The table lists density, lattice parameter a and band gap for 14 crystals with the zinc-blende structure, calculated with WC in ABINIT. The mean atomic mass is taken from the formula rather than computed.

```json
[
  {"crystal": "HgTe", "density (g/cm³)": 7.8, "a (Å)": 6.5318, "band gap (eV)": 0.00, "mean atomic mass (u)": 164},
  {"crystal": "GePb", "density (g/cm³)": 7.3, "a (Å)": 6.3328, "band gap (eV)": 0.00, "mean atomic mass (u)": 140},
  {"crystal": "GeSn", "density (g/cm³)": 5.5, "a (Å)": 6.1207, "band gap (eV)": 0.00, "mean atomic mass (u)": 96},
  {"crystal": "ZnTe", "density (g/cm³)": 5.7, "a (Å)": 6.0716, "band gap (eV)": 1.22, "mean atomic mass (u)": 96},
  {"crystal": "SiSn", "density (g/cm³)": 4.5, "a (Å)": 5.9973, "band gap (eV)": 0.44, "mean atomic mass (u)": 73},
  {"crystal": "TaGe", "density (g/cm³)": 8.7, "a (Å)": 5.7864, "band gap (eV)": 0.00, "mean atomic mass (u)": 127},
  {"crystal": "AlAs", "density (g/cm³)": 3.7, "a (Å)": 5.6764, "band gap (eV)": 1.33, "mean atomic mass (u)": 51},
  {"crystal": "SiGe", "density (g/cm³)": 3.9, "a (Å)": 5.5411, "band gap (eV)": 0.47, "mean atomic mass (u)": 50},
  {"crystal": "NbP", "density (g/cm³)": 4.8, "a (Å)": 5.5372, "band gap (eV)": 0.00, "mean atomic mass (u)": 62},
  {"crystal": "AlP", "density (g/cm³)": 2.4, "a (Å)": 5.4743, "band gap (eV)": 1.45, "mean atomic mass (u)": 29},
  {"crystal": "ZnS", "density (g/cm³)": 4.2, "a (Å)": 5.3556, "band gap (eV)": 2.05, "mean atomic mass (u)": 49},
  {"crystal": "BeSe", "density (g/cm³)": 4.3, "a (Å)": 5.1334, "band gap (eV)": 2.46, "mean atomic mass (u)": 44},
  {"crystal": "SnC", "density (g/cm³)": 6.8, "a (Å)": 5.0387, "band gap (eV)": 0.70, "mean atomic mass (u)": 65},
  {"crystal": "SiC", "density (g/cm³)": 3.2, "a (Å)": 4.3547, "band gap (eV)": 1.27, "mean atomic mass (u)": 20}
]
```

HgTe shows the largest lattice parameter a here (6.5318 Å), while SiC shows the smallest (4.3547 Å). A larger lattice parameter a mostly goes with a higher mean atomic mass. Compared with SnC, SiGe has a larger lattice parameter a (5.5411 Å, 5.0387 Å) and still a lower mean atomic mass (50 u, 65 u).

Band gaps from WC tend to fall below measured ones.